All values in this table were calculated with SevenNet-l3i5, using SevenNet. It covers the elastic constant C11, maximum zone-centre phonon frequency without LO shift and Debye temperature of 17 crystals that contain molybdenum.

```
crystal      structure  C11 (GPa)  max. phonon at Γ, no LO shift (cm⁻¹)  elastic Debye temperature (K)
WMo2C3           P-6m2     563.45                                715.83                          592.2
VMo2C3           P-6m2     537.12                                745.81                          702.8
Ta2Mo2CN         I-4m2     477.03                                642.02                          365.7
WMoN2            P-3m1     472.54                                442.09                          483.2
TiMo2B6           R-3m     471.17                                822.25                          601.6
TiMo3CN3          P3m1     452.45                                531.57                          568.9
MoSiC2          P6_3mc     401.90                                911.43                          516.4
CrMoC             P3m1     386.38                                631.53                          463.3
TaMoC2           P-3m1     383.44                                546.85                          493.9
TiMoN2           P-3m1     379.87                                571.02                          535.8
TaCo4Mo          F-43m     324.47                                359.46                          413.0
TiMoC              R3m     287.19                                585.21                          432.7
TiTaMo6         P4/mmm     281.72                                215.66                          264.7
NbMoN             P3m1     275.01                                435.92                          368.8
NbAlMoC          P-6m2     226.54                                521.64                          427.9
RuMoSi    half-Heusler     218.85                                318.58                          227.1
MoTeBr           F-43m      67.40                                302.92                          175.7
```

The Debye temperature ranged from 175.7 K for MoTeBr to 702.8 K for VMo2C3. A higher maximum zone-centre phonon frequency without LO shift mostly went together with a higher Debye temperature. Ta2Mo2CN and WMoN2 went against this trend. Ta2Mo2CN had the higher maximum zone-centre phonon frequency without LO shift of the two (642.02 cm⁻¹ against 442.09 cm⁻¹), yet its Debye temperature was lower: 365.7 K against 483.2 K. The mean Debye temperature was 507.1 K among the 9 crystals that contain carbon and 383.7 K among the rest.